Results for crystals of space group P-4m2 that contain oxygen: shear modulus and elastic constant C11

The calculations used MACE-MPA-0 as implemented in MACE 0.3.16. They were carried out for 9 crystals of space group P-4m2 that contain oxygen. The table gives the resulting shear modulus and elastic constant C11. The column of mean atomic mass was not calculated. It is derived from each formula.

\begin{tabular}{lrrr}
\hline
crystal & shear modulus (GPa) & mean atomic mass (u) & C11 (GPa) \\
\hline
MgZnO2 & 43.73 & 30 & 206.77 \\
MgCuO2 & 35.31 & 30 & 229.58 \\
ZrHfSn2O8 & 31.83 & 53 & 258.47 \\
MgCdO2 & 30.26 & 42 & 152.35 \\
MgHgO2 & 25.33 & 64 & 144.95 \\
TlCuO2 & 18.50 & 75 & 146.56 \\
Na3Ag3I2O2 & 17.35 & 68 & 59.93 \\
Cu2SeO & 9.17 & 56 & 100.53 \\
Cs2K3NaTeO2 & 7.57 & 63 & 31.17 \\
\hline
\end{tabular}

The shear modulus ranges from 7.57 GPa for Cs2K3NaTeO2 to 43.73 GPa for MgZnO2. Crystals with a higher elastic constant C11 mostly have a higher shear modulus as well.

Compare ZrHfSn2O8 with MgZnO2. ZrHfSn2O8 has the higher elastic constant C11 of the two, 258.47 GPa against 206.77 GPa. Its shear modulus is still lower, 31.83 GPa against 43.73 GPa. This pair is an exception. Taken together, the 4 crystals that contain magnesium average 33.66 GPa in shear modulus. The remaining crystals average 16.88 GPa.